Table of density, band gap and volume per atom for crystals that contain selenium

This file holds density, band gap and volume per atom for 9 crystals that contain selenium. The values come from r2SCAN+rVV10+SOC calculations run in the unnamed plane-wave code.

| crystal | structure | density (g/cm³) | band gap (eV) | volume per atom (Å³) |
|---|---|---|---|---|
| WSeS | P-6m2 | 8.44 | 0.75 | 19.346 |
| WSe2 | P6_3/mmc | 9.16 | 1.04 | 20.657 |
| PtSe2 | CdI2 type | 9.19 | 0.00 | 21.263 |
| Pt3Te4Se2 | R3 | 9.78 | 0.00 | 23.654 |
| Sn3TeSe5 | R3 | 5.90 | 0.47 | 27.480 |
| PbSe | rock salt | 8.27 | 0.00 | 28.722 |
| Hg3PbSe4 | P-43m | 7.51 | 0.42 | 31.102 |
| HgPb3Se4 | P-43m | 6.49 | 0.00 | 36.419 |
| PbSe | zinc blende | 6.04 | 0.48 | 39.307 |

As a rule of thumb, a higher density comes with a smaller volume per atom in this table. Some crystals do not follow it. One exception is Pt3Te4Se2. It has a higher density than WSeS (9.78 g/cm³ against 8.44 g/cm³), but its volume per atom is larger (23.654 Å³ against 19.346 Å³). The density of Pt3Te4Se2 is higher than that of WSeS, even with a larger volume per atom. This comes from its heavier atoms. They weigh 139.3 u on average, compared with 98.3 u for WSeS.